The density and volume per atom given here for 16 crystals that contain oxygen came from PBE+U calculations run in GPAW. Unlike the other columns, the mean atomic mass came directly from the formula of each crystal.

| crystal | mean atomic mass (u) | density (g/cm³) | volume per atom (Å³) |
|---|---|---|---|
| CsCu3O2 (P-3m1) | 59.26 | 4.4 | 22.3 |
| CdO (wurtzite) | 64.20 | 6.3 | 16.8 |
| K3NaCr2O8 (P-3m1) | 26.59 | 2.6 | 16.7 |
| CrMoO6 (P4mm) | 30.49 | 3.4 | 14.9 |
| Ti2GeO (Cmmm) | 46.09 | 5.2 | 14.7 |
| NaCuO (P4/mmm) | 34.18 | 3.9 | 14.7 |
| ZnO (wurtzite) | 40.69 | 5.5 | 12.3 |
| MgO (wurtzite) | 20.15 | 2.7 | 12.2 |
| MnO (rock salt) | 35.47 | 5.1 | 11.6 |
| CoAgO2 (R-3m) | 49.70 | 7.6 | 10.8 |
| FeO (rock salt) | 35.92 | 5.9 | 10.2 |
| ZnO (rock salt) | 40.69 | 6.7 | 10.1 |
| NaCoO2 (R-3m) | 28.48 | 4.9 | 9.7 |
| MgO (rock salt) | 20.15 | 3.5 | 9.6 |
| Ni3O4 (Fd-3m) | 34.30 | 6.0 | 9.5 |
| LiCoO2 (R-3m) | 24.47 | 4.9 | 8.3 |

Where the density was higher, the mean atomic mass was mostly higher too. Not every pair followed it. Ni3O4 had a higher density than CsCu3O2 (6.0 g/cm³ against 4.4 g/cm³), but a mean atomic mass of 34.30 u, which was lower than the 59.26 u of CsCu3O2. Although the atoms of CsCu3O2 are heavier than those of Ni3O4, CsCu3O2 has the lower density. This is because its volume per atom, 22.3 Å³, exceeds that of Ni3O4, 9.5 Å³, by enough to outweigh the greater mass. The 3 crystals that contain sodium averaged 3.8 g/cm³ in density, while all other crystals averaged 5.2 g/cm³.